# Defect formation energy and maximum shift of a host atom of nitrogen interstitials in crystals that contain palladium

The table below lists the defect formation energy and maximum shift of a host atom of 7 nitrogen interstitials in crystals that contain palladium, calculated with PET-OMat-S in UPET 0.3.1.

| crystal | crystal structure | defect | defect formation energy (eV) | max. shift of a host atom (Å) |
|---|---|---|---|---|
| PdPtTe2 | P-3m1 | N interstitial, cell of 37 atoms | 2.7 | 0.654 |
| CoPd | R-3m | N interstitial, cell of 33 atoms | 0.8 | 0.144 |
| PdSbSe | P2_13 | N interstitial, cell of 25 atoms | 2.5 | 0.352 |
| BaPd2 | cubic Laves | N interstitial, cell of 25 atoms | 0.6 | 0.212 |
| AlPd | CsCl type | N interstitial, cell of 33 atoms | 1.6 | 0.246 |
| Fe3Pd | Cu3Au type | N interstitial, cell of 33 atoms | -0.8 | 0.070 |
| NiPdSi2 | Pmn2_1 | N interstitial, cell of 33 atoms | 1.1 | 0.712 |

The largest maximum shift of a host atom in the table was found for the N interstitial in NiPdSi2, at 0.712 Å. The smallest maximum shift of a host atom was that of the N interstitial in Fe3Pd, at 0.070 Å. As a tendency, a larger maximum shift of a host atom went with a higher defect formation energy in this table. The N interstitial in NiPdSi2 and the N interstitial in PdSbSe went against the tendency. The maximum shift of a host atom was larger for the N interstitial in NiPdSi2 (0.712 Å) than for the N interstitial in PdSbSe (0.352 Å), while the defect formation energy of the N interstitial in NiPdSi2 (1.1 eV) was lower than that of the N interstitial in PdSbSe (2.5 eV).

Each defect was neutral, and atoms were exchanged with the pure elements in computing its energy.